**Results for titanium-doped crystals that contain oxygen: distance to the site's neighbours and gap between filled and empty levels**

Listed below are 9 titanium-doped crystals that contain oxygen together with their distance to the site's neighbours and gap between filled and empty levels. Each value is the result of a PBEsol calculation performed in Quantum ESPRESSO.

```
crystal    crystal structure                      defect  mean distance to neighbours (Å)  gap between filled and empty levels (eV)
Zr3HfO8                I-42m  Ti-doped, cell of 24 atoms                             1.88                                     3.360
ZrHf3O8                P-42m  Ti-doped, cell of 24 atoms                             1.88                                     3.548
GeO2                P4_2/mnm  Ti-doped, cell of 24 atoms                             1.94                                     1.869
TaAlO4                  Cmmm  Ti-doped, cell of 24 atoms                             1.96                                     0.000
NaLiTa2O6                 R3  Ti-doped, cell of 40 atoms                             1.96                                     0.000
Li2TaNbO6                 R3  Ti-doped, cell of 40 atoms                             1.97                                     0.000
LiNbO3                   R3c  Ti-doped, cell of 40 atoms                             1.97                                     0.000
ZrO2                I4_1/amd  Ti-doped, cell of 30 atoms                             1.98                                     3.405
HfO2                  P2_1/c  Ti-doped, cell of 24 atoms                             2.08                                     2.989
```

The 3 crystals that contain zirconium have a mean gap between filled and empty levels of 3.438 eV, compared with 0.810 eV for the remaining ones. Sorting the crystals by distance to the site's neighbours does not bring out any consistent trend in the gap between filled and empty levels.